Computed band gap, surface energy and ionisation energy for a set of films with (101) faces

For each of 16 films with (101) faces, the workflow calculated the band gap, surface energy and ionisation energy with r2SCAN, using the unnamed plane-wave code. The results are collected in the following table.

| crystal | crystal structure | film | band gap (eV) | surface energy (J/m²) | ionisation energy (eV) |
|---|---|---|---|---|---|
| Mg4SiGe(101) | P4/mmm | 10.9 Å | 0.726 | 0.658 | 3.37 |
| ZrO2(101) | P4_2/nmc | 8.8 Å | 4.195 | 1.252 | 7.06 |
| SiO2(101) | P4_12_12 | 12.3 Å | 6.374 | 0.649 | 8.66 |
| BaAlGeF(101) | P4/nmm | 3.9 Å | 1.032 | 0.651 | 3.40 |
| ScVO4(101) | I4_1/a | 4.4 Å | 3.624 | 0.588 | 7.65 |
| LaClO(101) | P4/nmm | 14.2 Å | 4.471 | 0.977 | 6.41 |
| GeO2(101) | rutile | 12.1 Å | 2.489 | 1.771 | 7.64 |
| MgTaNbO6(101) | P-42_1m | 8.4 Å | 3.262 | 1.344 | 8.10 |
| BiVO4(101) | I4_1/a | 4.7 Å | 3.487 | 0.297 | 6.90 |
| TiO2(101) | P4_2/mnm | 9.9 Å | 2.525 | 1.213 | 7.02 |
| CO2(101) | P4_12_12 | 9.9 Å | 5.482 | -0.107 | 9.82 |
| YVO4(101) | I4_1/a | 4.6 Å | 3.847 | 0.797 | 7.21 |
| HfO2(101) | P4_2/nmc | 11.9 Å | 4.788 | 1.339 | 7.05 |
| HfSnO4(101) | I4_1/amd | 9.7 Å | 2.620 | 1.163 | 6.64 |
| LiCuS(101) | P4_2/mmc | 6.4 Å | 1.235 | 0.316 | 3.55 |
| LaZnPO(101) | P4/nmm | 3.6 Å | 2.116 | 0.745 | 4.07 |

The highest ionisation energy in this set belongs to CO2(101) (9.82 eV), and the lowest ionisation energy belongs to Mg4SiGe(101) (3.37 eV). For most pairs of crystals in the table, the one whose band gap is larger also has the higher ionisation energy. The tendency does not hold for LaClO(101) and GeO2(101). Here the crystal with the larger band gap is LaClO(101) (4.471 eV against 2.489 eV), but the ionisation energy of LaClO(101) (6.41 eV) is lower than that of GeO2(101) (7.64 eV). For the 13 entries that contain oxygen, the ionisation energy averages 7.25 eV, compared with 3.44 eV for all other entries.